Below are 7 crystals that contain platinum. Their mean nearest-neighbour distance, density and formation energy come from calculations with r2SCAN, run in the unnamed plane-wave code. Keep in mind that the mean atomic mass is fixed by the formula. It is not an outcome of the calculations.

```
crystal	mean atomic mass (u)	mean nearest-neighbour distance (Å)	density (g/cm³)	formation energy (eV/atom)
TaAgPt3 (Cm)	174.8	2.748	18.28	-0.451
Al2Pt9Ge (P4/mmm)	156.9	2.740	17.53	-0.573
NbPt2Mo5 (P-4m2)	120.4	2.575	12.67	-0.171
Pt2Bi3Sb (R-3)	189.8	2.762	12.56	-0.315
La2TiPtS6 (Fm-3m)	71.3	2.563	5.58	-1.459
NiPtGe2 (Pmc2_1)	99.8	2.397	11.15	-0.367
Al7Pt (Fm-3m)	48.0	2.787	5.20	-0.259
```

Compare the columns for mean atomic mass and density. Where the mean atomic mass is higher, the density is mostly higher too. The tendency does not hold everywhere. Take Pt2Bi3Sb and Al2Pt9Ge. The mean atomic mass of Pt2Bi3Sb is 189.8 u and that of Al2Pt9Ge is 156.9 u, so Pt2Bi3Sb has the higher mean atomic mass. Even so, the density of Pt2Bi3Sb is lower than that of Al2Pt9Ge, 12.56 g/cm³ compared with 17.53 g/cm³. At first sight it is odd that Pt2Bi3Sb is less dense than Al2Pt9Ge, since its atoms are heavier. The volume per atom explains it. It is 25.1 Å³ for Pt2Bi3Sb and 14.9 Å³ for Al2Pt9Ge. Because density is mass over volume, this difference outweighs the larger mass.